## Calculated minimum direct gaps for crystals of space group I-42d

The minimum direct gaps tabulated here were calculated for 14 crystals of space group I-42d. The calculations used PBE and were run in VASP. Structural relaxation was carried out separately, with PBEsol, before the present calculations were run. The column for mean atomic mass follows from each formula alone and is independent of the calculations.

```
crystal  mean atomic mass (u)  minimum direct gap (eV)
MgSiN2                   20.1                      3.7
CuBS2                    34.6                      1.7
GeS2                     45.6                      2.6
ZnGeP2                   50.0                      1.4
AgGaS2                   60.4                      0.9
CdGeP2                   61.7                      0.9
ScCuSe2                  66.6                      1.3
InAgS2                   71.7                      0.4
GaAgSe2                  83.9                      0.3
In2AsP                   83.9                      0.2
SiTe2                    94.4                      1.3
GaAgTe2                 108.2                      0.3
ZnCdTe2                 108.2                      1.0
InCuTe2                 108.4                      0.1
```

In terms of minimum direct gap, MgSiN2 (3.7 eV) and InCuTe2 (0.1 eV) mark the two ends of the range. Crystals with a higher mean atomic mass tend, on the whole, to have a smaller minimum direct gap. An exception is SiTe2 compared with AgGaS2: although the mean atomic mass of SiTe2 is higher (94.4 u against 60.4 u), its minimum direct gap is larger (1.3 eV against 0.9 eV).